**Computed values for films that contain silicon: ionisation energy and minimum direct gap**

The following table gathers 10 films that contain silicon. For each of them, the ionisation energy and minimum direct gap were obtained by calculation with r2SCAN in GPAW.

```
crystal,crystal structure,film,ionisation energy (eV),minimum direct gap (eV)
BaMgSi(100),P4/nmm,4.6 Å,1.9,0.630
SiGe5(010),Imm2,"12.1 Å, H-capped",4.5,1.211
MgSiN2(11-20),R-3m,5.7 Å,4.8,2.780
SiGe(11-20),P-6m2,"7.8 Å, H-capped",4.9,2.433
SiC(10-10),P6_3mc,"8.0 Å, H-capped",5.2,3.179
CuSiAsS(11-20),R3m,7.5 Å,5.3,0.925
SiSn(11-20),wurtzite,"4.2 Å, H-capped",5.6,3.280
Y2Si2O7(010),P2_1/c,10.8 Å,6.7,4.776
Si2N2O(110),Cmc2_1,18.9 Å,6.9,4.570
SiGeO4(110),I4_1md,4.3 Å,9.1,3.902
```

The ionisation energy spans a range from 1.9 eV for BaMgSi(100) up to 9.1 eV for SiGeO4(110). A higher ionisation energy mostly goes together with a larger minimum direct gap in this table, although some crystals depart from this. Compare CuSiAsS(11-20) with MgSiN2(11-20). The ionisation energy is 5.3 eV for CuSiAsS(11-20) and 4.8 eV for MgSiN2(11-20), so that of CuSiAsS(11-20) is higher. Even so, the minimum direct gap of CuSiAsS(11-20), 0.925 eV, is smaller than that of MgSiN2(11-20), 2.780 eV. The same kind of exception appears when SiGeO4(110) is set beside Y2Si2O7(010). Here SiGeO4(110) has the higher ionisation energy (9.1 eV, compared with 6.7 eV), and yet its minimum direct gap is smaller (3.902 eV, compared with 4.776 eV). Among the 3 crystals that contain oxygen, the mean ionisation energy is 7.6 eV. The remaining crystals have a mean of 4.6 eV.